We calculated the density of states near the Fermi level and substitution energy of 11 chlorine-doped crystals that contain carbon with PBE in VASP, and the results are listed below.

```
crystal  crystal structure                      defect  DOS within 0.4 eV of the Fermi level (states/eV per atom)  substitution energy (eV)
YB2C2               P4/mbm  Cl-doped, cell of 30 atoms                                                      0.132                       5.2
Hf2CN               P4/mmm  Cl-doped, cell of 32 atoms                                                      0.233                       4.1
Ti4C3N                R-3m  Cl-doped, cell of 32 atoms                                                      0.275                       3.3
Hf2W2C3               R-3m  Cl-doped, cell of 28 atoms                                                      0.476                       3.3
TaVC                  P3m1  Cl-doped, cell of 27 atoms                                                      0.581                       3.3
Zr6CN3                  R3  Cl-doped, cell of 40 atoms                                                      0.510                       2.4
TiTaC2                R-3m  Cl-doped, cell of 28 atoms                                                      0.301                       2.0
LiB2C4                Cmmm  Cl-doped, cell of 28 atoms                                                      0.067                       1.9
Hf3TaC4               R-3m  Cl-doped, cell of 32 atoms                                                      0.242                       1.7
TiNb2C3               Immm  Cl-doped, cell of 30 atoms                                                      0.333                       1.6
HfC              rock salt  Cl-doped, cell of 32 atoms                                                      0.202                       0.8
```

Looking down the density of states near the Fermi level column, the largest value belongs to Cl-doped TaVC (0.581 states/eV per atom) and the smallest to Cl-doped LiB2C4 (0.067 states/eV per atom). For these crystals, the substitution energy and the density of states near the Fermi level appear to vary independently of each other. All defects here are neutral. Their energies refer to atoms exchanged with the pure elements.